We report here the mean nearest-neighbour distance, shear modulus, Debye temperature and Poisson's ratio of 6 crystals that contain gallium. Each value comes from a PET-OMAD-S calculation run in UPET.

| crystal | structure | mean nearest-neighbour distance (Å) | shear modulus (GPa) | elastic Debye temperature (K) | Poisson's ratio |
|---|---|---|---|---|---|
| Ga2CuAgSe4 | Aem2 | 2.4029 | 21.1 | 227 | 0.343 |
| GaIn5As3P3 | Cm | 2.5185 | 28.5 | 264 | 0.295 |
| Ga3SbAsP | Cm | 2.4217 | 37.6 | 312 | 0.246 |
| GaInN2 | P-4m2 | 2.0158 | 70.2 | 457 | 0.300 |
| Ga3In2N5 | R3m | 1.9937 | 71.2 | 468 | 0.300 |
| ScGaInN3 | P3m1 | 2.2019 | 93.5 | 553 | 0.292 |

There is a general tendency for the shear modulus to be lower in crystals whose mean nearest-neighbour distance is larger. Not every pair follows the rule. For GaIn5As3P3 the mean nearest-neighbour distance is 2.5185 Å and for Ga2CuAgSe4 it is 2.4029 Å, yet the shear modulus of GaIn5As3P3 (28.5 GPa) is higher than that of Ga2CuAgSe4 (21.1 GPa). Among these crystals, GaIn5As3P3 has the largest mean nearest-neighbour distance (2.5185 Å), while Ga3In2N5 has the smallest (1.9937 Å).

The results here do not indicate whether every crystal listed can be made. Several may exist only on paper.